All values in the table were calculated with PBE in VASP 6.6.1 and give the distance to the site's neighbours, substitution energy and change in volume per atom of 17 arsenic-doped crystals.

| crystal | crystal structure | defect | mean distance to neighbours (Å) | substitution energy (eV) | change in volume (%) |
|---|---|---|---|---|---|
| SiC | R-3m | As-doped, cell of 28 atoms | 1.995 | 1.863 | 0.41 |
| Ta2Si3C5 | R3m | As-doped, cell of 30 atoms | 2.392 | 0.248 | 4.05 |
| Si3C | R3m | As-doped, cell of 28 atoms | 2.421 | 1.030 | 3.30 |
| ZnS | wurtzite | As-doped, cell of 36 atoms | 2.422 | 2.544 | 0.88 |
| Ag2O | P4_2/nnm | As-doped, −1.6% biaxial strain in the (001) plane, cell of 24 atoms | 2.424 | 1.516 | 5.96 |
| Zn6SeS5 | P3m1 | As-doped, cell of 48 atoms | 2.427 | 2.367 | 0.73 |
| Si | diamond | As-doped, cell of 32 atoms | 2.443 | 0.477 | 0.03 |
| Si7Ge3 | R3m | As-doped, cell of 30 atoms | 2.450 | 0.547 | -0.09 |
| Si3Sn | P-4m2 | As-doped, cell of 32 atoms | 2.470 | 0.254 | -1.70 |
| SiGe | I-4m2 | As-doped, −0.8% biaxial strain in the (001) plane, cell of 30 atoms | 2.475 | 0.480 | 0.48 |
| ZrHfTiN3 | P3m1 | As-doped, cell of 24 atoms | 2.494 | 5.259 | 6.03 |
| InN | zinc blende | As-doped, cell of 32 atoms | 2.532 | 0.653 | 3.93 |
| CoMoGe | P-62m | As-doped, cell of 27 atoms | 2.536 | -0.155 | -0.12 |
| PdPtSi | half-Heusler | As-doped, cell of 24 atoms | 2.546 | 1.576 | 1.39 |
| Cd2TeSe | P-4m2 | As-doped, cell of 32 atoms | 2.628 | 1.776 | -0.30 |
| W2MoSi6 | C2/m | As-doped, cell of 27 atoms | 2.668 | 1.176 | 0.96 |
| Al3In3Sb4P2 | P3m1 | As-doped, cell of 36 atoms | 2.702 | -0.101 | 0.61 |

The data show no clear connection between the distance to the site's neighbours and the substitution energy. As-doped Al3In3Sb4P2 has the largest distance to the site's neighbours in the table (2.702 Å), and As-doped SiC has the smallest distance to the site's neighbours (1.995 Å). The mean distance to the site's neighbours is 2.269 Å for the 3 crystals that contain carbon and 2.516 Å for the others. For As-doped SiGe and As-doped ZrHfTiN3, the distance to the site's neighbours is almost the same (2.475 Å, 2.494 Å), while the substitution energy differs clearly (0.480 eV, 5.259 eV).